**Computed lattice parameter b, volume per atom and lattice parameter c for a set of crystals of space group I2_12_12_1 that contain phosphorus**

We start with 10 crystals of space group I2_12_12_1 that contain phosphorus. Their lattice parameter b, volume per atom and lattice parameter c were calculated with PET-OMAD-S in UPET 0.3.1, and the table shows the results.

```
crystal  b (Å)  volume per atom (Å³)    c (Å)
ZnPbAsP   5.82                 24.82  11.8355
CdSnAsP   6.02                 26.45  11.8092
GaInAsP   5.75                 23.98  11.5946
ZnSnAsP   5.74                 23.60  11.5372
ZnGeAsP   5.56                 21.00  10.9613
MgGeAsP   5.91                 23.21  10.8409
ZnSiAsP   5.49                 19.99  10.6938
MgSiAsP   5.87                 21.96  10.3680
CdAsP     7.53                 23.18   8.1363
CaSiAsP   6.71                 22.25   7.9500
```

The lattice parameter c is largest for ZnPbAsP (11.8355 Å) and smallest for CaSiAsP (7.9500 Å). If you sort the table by lattice parameter c, you will find that a larger lattice parameter c generally means a larger volume per atom. Look at ZnGeAsP and CdAsP to see that the rule is not strict: ZnGeAsP has a larger lattice parameter c (10.9613 Å against 8.1363 Å), but a smaller volume per atom (21.00 Å³ against 23.18 Å³). It helps to split the table in two. Of the crystals, 3 contain silicon, and their mean lattice parameter c is 9.6706 Å, whereas the other crystals have a mean of 10.9593 Å. The series ZnSiAsP 10.6938 Å, ZnGeAsP 10.9613 Å, ZnSnAsP 11.5372 Å, ZnPbAsP 11.8355 Å shows a group trend: as the element that changes moves down its group, the lattice parameter c grows step by step.